# Table of lattice parameter b and lattice parameter c for crystals of space group Imm2 that contain selenium

Calculations with rVV10 in the unnamed plane-wave code give the lattice parameter b and lattice parameter c of the 7 crystals of space group Imm2 that contain selenium shown in the table.

```
crystal       b (Å)   c (Å)
W3MoSe8      26.332  5.8086
WMo3Se8      26.272  5.8125
W2TeSe3      27.214  5.8919
WMo3Te4Se4   27.674  5.9997
Mo3SnTe6Se2  30.264  6.0816
WMo3Te6Se2   28.185  6.1132
NbMo3Te6Se2  27.977  6.1591
```

The lattice parameter b and the lattice parameter c tend to rise together: where the lattice parameter b is larger, the lattice parameter c is usually larger too. The trend does not hold for every pair. Mo3SnTe6Se2 has the larger lattice parameter b (30.264 Å against 27.977 Å), yet its lattice parameter c is smaller than that of NbMo3Te6Se2 (6.0816 Å against 6.1591 Å).